Table of mean nearest-neighbour distance and surface energy, films with (100) faces

10 films with (100) faces are listed below with their mean nearest-neighbour distance and surface energy. All values were calculated with PET-OMat-S in UPET 0.3.1.

| crystal | crystal structure | film | mean nearest-neighbour distance (Å) | surface energy (J/m²) |
|---|---|---|---|---|
| TiFeB2(100) | Pmn2_1 | 9.1 Å | 1.9826 | 3.0 |
| Fe2Ni3(100) | C2/m | 10.8 Å | 2.4473 | 2.3 |
| YB4(100) | P4/mbm | 10.5 Å | 1.8822 | 2.2 |
| ThRu2Ge2(100) | I4/mmm | 8.5 Å | 2.5790 | 1.7 |
| Nb2CN(100) | C2/m | 20.0 Å | 2.1771 | 1.1 |
| CuAg2Sn(100) | Pmn2_1 | 7.1 Å | 2.8178 | 0.6 |
| Al3As2P(100) | I-4m2 | 3.9 Å | 2.3685 | 0.6 |
| AlIn2Sb2As(100) | Imm2 | 6.6 Å | 2.6250 | 0.4 |
| SnPb2Te2Se(100) | Imm2 | 8.9 Å | 2.9386 | 0.2 |
| Hg5Te3Se2(100) | Imm2 | 6.9 Å | 2.7285 | 0.1 |

In most cases, the surface energy is lower where the mean nearest-neighbour distance is larger. Fe2Ni3(100) has a larger mean nearest-neighbour distance than Nb2CN(100) (2.4473 Å against 2.1771 Å). Its surface energy is nevertheless higher: 2.3 J/m² against 1.1 J/m². The largest mean nearest-neighbour distance belongs to SnPb2Te2Se(100), at 2.9386 Å. The smallest mean nearest-neighbour distance belongs to YB4(100), at 1.8822 Å.